## Distance to the site's neighbours, change in volume per atom and maximum gap near the Fermi level of point defects in crystals that contain calcium

For 9 point defects in crystals that contain calcium I calculated distance to the site's neighbours, change in volume per atom and maximum gap near the Fermi level with PBEsol. The runs were done in the unnamed plane-wave code, and the results are in the table.

| crystal | crystal structure | defect | mean distance to neighbours (Å) | change in volume (%) | max. gap near the Fermi level (eV) |
|---|---|---|---|---|---|
| SrCaZn4P4 | C2/m | In-doped, cell of 30 atoms | 2.54 | 2.16 | 0.59 |
| CaC2 | C2/m | Ge-doped, cell of 72 atoms | 1.76 | 0.99 | 0.85 |
| Ca4Bi2O | I4/mmm | 25% Te | 3.28 | −0.73 | 0.93 |
| CaZn3O4 | R3m | 6.25% F | 2.18 | 1.95 | 0.98 |
| Ca5P8 | C2/m | K-doped, cell of 26 atoms | 3.14 | 1.82 | 0.99 |
| CaSnO3 | R-3 | Bi-doped, cell of 40 atoms | 2.24 | 1.56 | 1.41 |
| CaO2 | C2/c | 12.5% Y | 2.34 | 0.22 | 1.49 |
| CaMoO4 | I4_1/a | Sc-doped, cell of 48 atoms | 2.26 | −2.74 | 3.10 |
| CaF2 | fluorite | 12.5% Nb | 2.30 | −1.47 | 6.20 |

As change in volume per atom goes up, maximum gap near the Fermi level mostly goes down: entries with a larger change in volume per atom usually show a smaller maximum gap near the Fermi level. The tendency breaks for Bi-doped CaSnO3 and Ca4Bi2O with 25% Te. Although the change in volume per atom of Bi-doped CaSnO3 (1.56 %) is larger than that of Ca4Bi2O with 25% Te (−0.73 %), the maximum gap near the Fermi level of Bi-doped CaSnO3 (1.41 eV) is larger than that of Ca4Bi2O with 25% Te (0.93 eV). Of all entries, CaF2 with 12.5% Nb has the largest maximum gap near the Fermi level, at 6.20 eV. In-doped SrCaZn4P4 has the smallest, at 0.59 eV.